Crystals of space group R-3m: density of states near the Fermi level, maximum atomic spin moment and degree of spin polarisation near the Fermi level

The table gives calculated density of states near the Fermi level, maximum atomic spin moment and degree of spin polarisation near the Fermi level for 7 crystals of space group R-3m. The calculations were done in FLEUR at the PBEsol level. Only the mean atomic mass is not a calculated result here. It follows from the formula alone.

```
crystal     DOS within 0.2 eV of the Fermi level (states/eV per atom)  mean atomic mass (u)  max. spin moment of an atom (μB)  degree of spin polarisation (%)
GdYSb2                                                          0.162                 122.4                             6.952                              0.3
CoW                                                             1.091                 121.4                             0.472                             10.0
GdYAs2                                                          0.117                  99.0                             6.954                             13.6
GdYP2                                                           0.116                  77.0                             6.955                             17.2
Mn2Ni4AuSi                                                      0.707                  71.2                             3.225                             26.7
Co4Rh                                                           1.267                  67.7                             1.741                             38.7
Fe2SeO                                                          0.869                  51.7                             2.885                             41.5
```

Of all the crystals in the table, GdYP2 has the largest maximum atomic spin moment (6.955 μB) and CoW the smallest (0.472 μB). Most of the time, the crystals whose density of states near the Fermi level is higher are the ones whose maximum atomic spin moment is smaller.

Co4Rh and CoW depart from this pattern. The density of states near the Fermi level is higher for Co4Rh (1.267 states/eV per atom) than for CoW (1.091 states/eV per atom), yet the maximum atomic spin moment of Co4Rh, at 1.741 μB, is larger than the 0.472 μB found for CoW. We can follow a single element down its group in GdYP2 6.955 μB, GdYAs2 6.954 μB, GdYSb2 6.952 μB. The maximum atomic spin moment decreases at each step. For the 3 crystals in the table that contain gadolinium, the mean maximum atomic spin moment comes to 6.954 μB. For all the others it is 2.081 μB.